# Crystals of three elements: electronic permittivity, minimum optical phonon frequency and effective hole mass

The table below lists the electronic permittivity, minimum optical phonon frequency and effective hole mass of 12 crystals of three elements, all calculated with PBE in Quantum ESPRESSO 7.5.

| crystal | structure | electronic relative permittivity | min. optical phonon at Γ (cm⁻¹) | hole mass (mₑ) |
|---|---|---|---|---|
| PbClF | P6_3/mmc | 4.536 | 24 | 1.058 |
| LaBO3 | P2_1/m | 3.669 | 50 | 1.437 |
| TaSbO5 | Pm | 4.773 | 59 | 2.092 |
| Ba2NF | P-3m1 | 5.706 | 74 | 2.342 |
| ZnGa2Se4 | I-4 | 7.734 | 77 | 0.314 |
| Al4As3P | P-43m | 9.202 | 100 | 0.254 |
| AlInP2 | P-4m2 | 9.513 | 102 | 0.242 |
| Al3GaS6 | R3 | 8.053 | 108 | 0.660 |
| MgSiO3 | C2/c | 2.790 | 116 | 3.582 |
| Na2HCl | R-3m | 2.770 | 120 | 2.077 |
| TiZnO3 | R-3 | 5.767 | 125 | 1.470 |
| ZrSiO4 | I4_1/amd | 4.161 | 138 | 2.493 |

The effective hole mass and the electronic permittivity tend to move in opposite directions: a larger effective hole mass mostly goes with a lower electronic permittivity. The trend does not hold for Ba2NF and LaBO3. Although the effective hole mass of Ba2NF is larger (2.342 mₑ against 1.437 mₑ), its electronic permittivity of 5.706 is higher than the 3.669 of LaBO3.